The table lists the shear modulus and lattice parameter a of 7 crystals of space group F-43m that contain chlorine, calculated with PET-MAD-S 1.6 in UPET.

```
crystal      shear modulus (GPa)   a (Å)
CsRbInAgCl6                13.02  10.470
CsKTeCl6                    6.99  10.363
CsNaGeCl6                   9.26  10.255
CsKSnCl6                    6.95  10.249
CsRbLiInCl6                14.53  10.247
CsRbPdCl6                   7.14  10.162
RbKTiCl6                    7.71   9.919
```

CsRbInAgCl6 has the largest lattice parameter a (10.470 Å) and RbKTiCl6 the smallest (9.919 Å). Comparing the lattice parameter a with the shear modulus for these crystals gives no clear relation. Although CsNaGeCl6 and CsRbLiInCl6 are close in lattice parameter a, at 10.255 Å and 10.247 Å, their shear modulus values of 9.26 GPa and 14.53 GPa are clearly different.